### Crystals of two elements: maximum atomic spin moment and Fermi velocity

Listed below are 14 crystals of two elements together with their maximum atomic spin moment and Fermi velocity, as calculated in SIESTA at the RPBE level. Before these calculations, the structures were relaxed using PBEsol, which is not the method used for the values here. The mean atomic mass is simply read off from the formula of each crystal, not obtained from the calculations.

| crystal | max. spin moment of an atom (μB) | mean atomic mass (u) | mean Fermi velocity (×10⁵ m/s) |
|---|---|---|---|
| VCo2 (CdI2 type) | 0.957 | 56.27 | 2.6 |
| CrN (rock salt) | 2.312 | 33.00 | 2.3 |
| MnNi (CsCl type) | 3.450 | 56.82 | 3.3 |
| CoIr (C2/m) | 1.117 | 125.58 | 3.6 |
| MnTe (NiAs type) | 3.835 | 91.27 | 3.3 |
| VFe2 (CdI2 type) | 1.200 | 54.21 | 2.9 |
| FeCo (Cmmm) | 2.628 | 57.39 | 3.9 |
| MnS (NiAs type) | 3.173 | 43.50 | 2.6 |
| RuRe (CsCl type) | 0.412 | 143.64 | 4.2 |
| FeRh (CsCl type) | 3.179 | 79.38 | 3.1 |
| TaMn (Cmmm) | 0.741 | 117.94 | 4.2 |
| Fe2Co (Fmmm) | 2.488 | 56.87 | 4.1 |
| Fe2Ni (P-3m1) | 2.514 | 56.79 | 3.2 |
| FeNi (WC type) | 2.510 | 57.27 | 3.6 |

- There is a tendency, rather than a strict rule, for a higher Fermi velocity to accompany a higher mean atomic mass.
- One case running against this is Fe2Co, whose Fermi velocity (4.1 ×10⁵ m/s) exceeds that of MnTe (3.3 ×10⁵ m/s) while its mean atomic mass (56.87 u) is lower than that of MnTe (91.27 u).
- The tendency fails too for MnNi relative to FeRh. The Fermi velocity of MnNi is higher (3.3 ×10⁵ m/s and 3.1 ×10⁵ m/s respectively), but its mean atomic mass is lower (56.82 u and 79.38 u respectively).